This table holds 9 crystals that contain selenium. Its columns give the mean nearest-neighbour distance and density. All values came from PBE calculations in CP2K 2026.2. The volumes came from PBE, which usually gives them slightly too large. The densities are slightly too low as a result. Not all of these crystals are known to be makeable. Some exist only as calculations.

\begin{tabular}{lrrr}
\hline
crystal & structure & mean nearest-neighbour distance (Å) & density (g/cm³) \\
\hline
KTeSeO6 & Imma & 2.079 & 4.18 \\
Cd2SeS & Cm & 2.604 & 4.96 \\
TiGeSe4 & Cmmm & 2.556 & 5.02 \\
Zn3Te2Se & P3m1 & 2.592 & 5.26 \\
ZrHfSe4 & I-4m2 & 2.656 & 6.06 \\
CdSnTeSe & Cm & 2.879 & 6.11 \\
AuSn2SbSe5 & P3m1 & 2.843 & 6.71 \\
SnPb3Se4 & P4/mmm & 3.082 & 7.37 \\
Pb4TeSe2S & C2/m & 3.094 & 7.76 \\
\hline
\end{tabular}

We saw a tendency in the table. Where the density was higher, the mean nearest-neighbour distance was mostly larger too. TiGeSe4 went against this. Its density was higher than that of Cd2SeS (5.02 g/cm³ against 4.96 g/cm³). Yet its mean nearest-neighbour distance was smaller: 2.556 Å against 2.604 Å.